**The mean nearest-neighbour distance and density of crystals of space group R32 that contain oxygen from calculation**

Gathered in the table are 8 crystals of space group R32 that contain oxygen, together with their mean nearest-neighbour distance and density as calculated with the chgnet package using CHGNet 0.3.0. The column of mean atomic masses derives from the formulas and not from the calculations.

| crystal | mean nearest-neighbour distance (Å) | density (g/cm³) | mean atomic mass (u) |
|---|---|---|---|
| TaInO3 | 2.1100 | 7.523 | 68.75 |
| LaRu2SbO6 | 2.1038 | 7.498 | 55.88 |
| NbInO3 | 2.1108 | 5.589 | 51.14 |
| VInO3 | 2.0889 | 5.902 | 42.75 |
| LaAl2SbO6 | 2.0196 | 6.173 | 41.06 |
| SrZrFe2O6 | 2.0453 | 5.418 | 38.65 |
| GaFeO3 | 1.9698 | 5.580 | 34.71 |
| BaAl2B2O7 | 1.5751 | 2.919 | 27.08 |

In most of these crystals a larger mean nearest-neighbour distance is matched by a higher mean atomic mass, although this holds as a tendency rather than a rule. One pair that goes against it is NbInO3 and TaInO3. Although NbInO3 has the larger mean nearest-neighbour distance, 2.1108 Å compared with 2.1100 Å, its mean atomic mass of 51.14 u is lower than the 68.75 u of TaInO3.